# Computed surface energy, band gap and ionisation energy, films with (100) faces that contain sulfur

Below are surface energy, band gap and ionisation energy of 16 films with (100) faces that contain sulfur. All values come from PBEsol calculations run in the unnamed plane-wave code.

```
crystal            crystal structure    film  surface energy (J/m²)  band gap (eV)  ionisation energy (eV)
ThSO(100)                     P4/nmm   3.9 Å                   0.73           3.25                    6.50
SrAlGaS4(100)                 P4/nbm  11.0 Å                   0.29           2.71                    6.39
Mg2ZnSe2S(100)                Cmc2_1  18.5 Å                   0.50           2.50                    6.06
Zn5Te2S3(100)                     C2   4.5 Å                   0.59           2.14                    5.90
Zn5Se2S3(100)                     C2   4.3 Å                   0.71           2.10                    6.13
Bi2SO2(100)                     Pnnm   7.6 Å                   0.56           1.63                    4.97
Mg2InCuS4(100)                 I-42m   5.6 Å                   1.04           0.97                    4.84
MgCdHg3S5(100)                  Imm2   6.2 Å                   0.38           0.91                    5.44
CdAg2SiS4(100)                 I-42m  13.8 Å                   0.69           0.87                    6.10
Ag2SnSeS2(100)                Cmc2_1  12.2 Å                   0.19           0.85                    5.37
Cu2GeS3(100)                    Imm2   3.7 Å                   0.40           0.73                    4.95
Ag2S(100)                   P4_32_12   4.5 Å                   0.44           0.49                    4.94
Sr2ZnCu2S2O2(100)             I4/mmm   6.0 Å                   0.85           0.42                    3.82
CuAsS(100)                      Pnma   5.6 Å                   0.49           0.35                    4.57
SrCu2S2(100)                  I4/mmm  11.2 Å                   0.91           0.34                    3.83
AgSbS(100)                      Pnma  12.3 Å                   0.28           0.21                    4.65
```

The ionisation energy ranges from 3.82 eV for Sr2ZnCu2S2O2(100) to 6.50 eV for ThSO(100). Crystals with a higher ionisation energy mostly have a larger band gap. The comparison between CdAg2SiS4(100) and Bi2SO2(100) breaks the pattern. The ionisation energy is 6.10 eV for CdAg2SiS4(100) and 4.97 eV for Bi2SO2(100), but the band gap of CdAg2SiS4(100), 0.87 eV, is smaller than the 1.63 eV found for Bi2SO2(100).